The table lists substitution energy, distance to the site's neighbours and change in volume per atom for 10 point defects in crystals that contain selenium, calculated with PET-OMat-S in UPET.

| crystal | crystal structure | defect | substitution energy (eV) | mean distance to neighbours (Å) | change in volume (%) |
|---|---|---|---|---|---|
| GaCuSe2 | I-42d | Nb-doped, cell of 40 atoms | 1.2 | 2.5260 | 0.805 |
| Cu2ZnSnSe4 | I-4 | Pt-doped, cell of 40 atoms | 1.5 | 2.4595 | -1.455 |
| La2SeO2 | P-3m1 | Hf-doped, cell of 30 atoms | 1.7 | 2.0744 | -2.254 |
| ZnBeSe2 | I-42d | Au-doped, cell of 32 atoms | 1.9 | 2.5775 | 0.838 |
| Sn2SeS3 | Ima2 | Te-doped, cell of 24 atoms | 0.6 | 2.9060 | 1.705 |
| NbTl3Se4 | I-43m | Ti-doped, cell of 32 atoms | -0.4 | 2.4091 | -1.506 |
| PdSe2 | Pa-3 | Sn-doped, cell of 24 atoms | 0.6 | 2.9107 | 4.688 |
| ZnCd3Se4 | P-43m | In-doped, cell of 32 atoms | 0.5 | 2.6637 | 2.014 |
| Zn3Cd3Se2S4 | P3m1 | Cl-doped, cell of 36 atoms | 0.2 | 2.7613 | 1.251 |
| Pb2SeS | R-3m | Cl-doped, cell of 28 atoms | -0.8 | 3.1917 | 1.553 |

In most cases, the larger the distance to the site's neighbours, the larger the change in volume per atom. Compare Cl-doped Pb2SeS and In-doped ZnCd3Se4: distance to the site's neighbours 3.1917 Å against 2.6637 Å, change in volume per atom 1.553 % against 2.014 %. Here the larger distance to the site's neighbours comes with a change in volume per atom that is smaller. Change in volume per atom ranges from -2.254 % for Hf-doped La2SeO2 to 4.688 % for Sn-doped PdSe2. Defect energies are for neutral defects, with atoms exchanged with the pure elements.